Net spin moment per atom and maximum atomic orbital moment of crystals that contain vanadium

We calculate the net spin moment per atom and maximum atomic orbital moment of 14 crystals that contain vanadium with PBEsol+SOC, using VASP, and collect the results in the table below. We use crystal structures that were previously relaxed with r2SCAN. Unlike the other columns, the mean atomic mass comes directly from the formula rather than from the calculations.

| crystal | structure | net moment per atom (μB) | mean atomic mass (u) | max. orbital moment of an atom (μB) |
|---|---|---|---|---|
| VPt | CsCl type | 0.960 | 123.01 | 0.078 |
| VCo | CsCl type | 0.927 | 54.94 | 0.040 |
| HfV3Co4 | Im-3m | 0.854 | 70.88 | 0.046 |
| Hf3VCo4 | Im-3m | 0.628 | 102.77 | 0.057 |
| HfVF6 | Fm-3m | 0.375 | 42.93 | 0.055 |
| VO2 | Pnma | 0.333 | 27.65 | 0.025 |
| VO2 | rutile | 0.332 | 27.65 | 0.021 |
| VPtSi | Pnma | 0.298 | 91.37 | 0.023 |
| V3Cu | Pm-3n | 0.190 | 54.09 | 0.009 |
| VCo2SiGe | Cmcm | 0.172 | 53.90 | 0.004 |
| ZrVO4 | Pc | 0.167 | 34.36 | 0.034 |
| ZrTiV2O8 | P1 | 0.167 | 30.75 | 0.036 |
| HfVO4 | P-42_1m | 0.167 | 48.90 | 0.025 |
| VAu3 | P4/mmm | 0.000 | 160.46 | 0.015 |

The data show a broad trend in which the net spin moment per atom is larger where the maximum atomic orbital moment is larger. ZrTiV2O8 departs from this trend: its maximum atomic orbital moment is larger than that of VO2 (rutile) (0.036 μB against 0.021 μB), yet its net spin moment per atom is smaller (0.167 μB against 0.332 μB). VPt has the largest net spin moment per atom in the table (0.960 μB), and VAu3 has the smallest net spin moment per atom (0.000 μB).